# Computed ionisation energy and minimum direct gap for films that contain potassium

Each row of the table is one of 16 films that contain potassium. The columns give the ionisation energy and minimum direct gap. These are results of PBEsol calculations in the unnamed code.

```
crystal            crystal structure                    film  ionisation energy (eV)  minimum direct gap (eV)
K2SiF6(110)                    Fm-3m                   8.6 Å                    8.31                    6.863
KSbO3(10-11)                     R-3                  18.2 Å                    4.84                    2.511
K2Ge2Pb2O7(10-10)                P-3                  10.0 Å                    4.71                    2.508
KBiS2(11-20)                    R-3m                   6.1 Å                    4.26                    0.832
Cs3K2AgSb2(11-20)               R-3m                   9.3 Å                    2.61                    0.336
KAgTe(100)                    P4/nmm                   9.4 Å                    3.54                    0.905
KF(001)                    rock salt                  21.2 Å                    6.06                    5.381
KInI2(010)                         –  12 Å, K at the surface                    3.48                    1.333
KYF4(11-20)                     R-3m                  10.1 Å                    7.65                    6.510
K4PdPt(11-20)                   R-3m                   5.4 Å                    2.76                    1.081
K2TiF6(10-10)                  P-3m1                   4.9 Å                    7.23                    4.962
KClO3(11-20)                     R3m                  11.4 Å                    6.49                    5.279
KNaSe(110)              half-Heusler                  12.9 Å                    3.99                    1.938
K2ZnCdBi2(11-20)               P-6m2                   9.6 Å                    3.86                    0.629
K2NaAlF6(110)                  Fm-3m                  11.5 Å                    7.49                    5.606
K2BiSbTe4(010)                  C2/m                   6.7 Å                    4.20                    0.603
```

The minimum direct gap and the ionisation energy tend to rise together. There may be exceptions. An exception is KInI2(010). Its minimum direct gap of 1.333 eV is larger than the 0.603 eV of K2BiSbTe4(010). Its ionisation energy of 3.48 eV is lower than the 4.20 eV of K2BiSbTe4(010). Group the crystals by whether they contain fluorine. There are 5 that do, with a mean minimum direct gap of 5.864 eV. The others have a mean minimum direct gap of 1.632 eV. The minimum direct gap ranges from 0.336 eV for Cs3K2AgSb2(11-20) to 6.863 eV for K2SiF6(110).